The following values are calculated, not measured: layer spacing, mean nearest-neighbour distance and energy above the bulk for 10 sheets that contain selenium, obtained with SevenNet-l3i5+D3(BJ) in SevenNet.

```
crystal,form,layer spacing (Å),mean nearest-neighbour distance (Å),energy above the bulk (J/m²)
In4TeSeS2,3 layers,8.62,2.594,0.246
Ga4In2SeS5,2 layers,7.91,2.402,0.277
AlSe,4 layers,5.25,2.477,0.311
HfSn2Se5S,2 layers,6.05,2.651,0.364
Sb4Te4SeS,2 layers,9.95,2.828,0.398
Bi2Te2Se,3 layers,9.98,3.054,0.414
HfSe2,3 layers,6.15,2.671,0.444
Sb6Te6Se2S,2 layers,9.61,2.914,0.459
MoSe2,3 layers,6.37,2.532,0.555
W3MoSe2S6,2 layers,6.04,2.427,0.582
```

At the upper end of the energy above the bulk values is W3MoSe2S6 with 0.582 J/m². At the lower end is In4TeSeS2 with 0.246 J/m². The mean nearest-neighbour distance does not follow the energy above the bulk in any recognisable pattern here.